Change in volume per atom and distance to the site's neighbours of fluorine-doped crystals that contain silicon

This table gives calculated change in volume per atom and distance to the site's neighbours for 9 fluorine-doped crystals that contain silicon. The method is PET-OMat-S, and the calculations were done in UPET.

| crystal | crystal structure | defect | change in volume (%) | mean distance to neighbours (Å) |
|---|---|---|---|---|
| Zn4SiGeO8 | P3m1 | F-doped, cell of 28 atoms | 3.43 | 1.672 |
| SiO2 | P1 | F-doped, cell of 24 atoms | 1.19 | 2.084 |
| Mg3In2SiO8 | Cm | F-doped, cell of 28 atoms | 4.82 | 1.946 |
| TiSiO4 | P2 | F-doped, cell of 36 atoms | 1.61 | 1.958 |
| BaSi2 | Pnma | F-doped, cell of 24 atoms | -0.15 | 2.600 |
| SnSiO4 | Cmmm | F-doped, cell of 24 atoms | 1.73 | 1.913 |
| ThHfSi2O8 | I-4m2 | F-doped, cell of 36 atoms | 0.48 | 1.665 |
| Si | diamond | F-doped, cell of 32 atoms | -1.03 | 2.527 |
| Si3GeO8 | P2/m | F-doped, cell of 48 atoms | 0.25 | 1.972 |

The distance to the site's neighbours ranges from 1.665 Å for F-doped ThHfSi2O8 to 2.600 Å for F-doped BaSi2. Where the distance to the site's neighbours is larger, the change in volume per atom is mostly smaller. Not every crystal fits. F-doped Mg3In2SiO8 has the larger distance to the site's neighbours (1.946 Å, against 1.665 Å for F-doped ThHfSi2O8) but the larger change in volume per atom (4.82 %, against 0.48 %).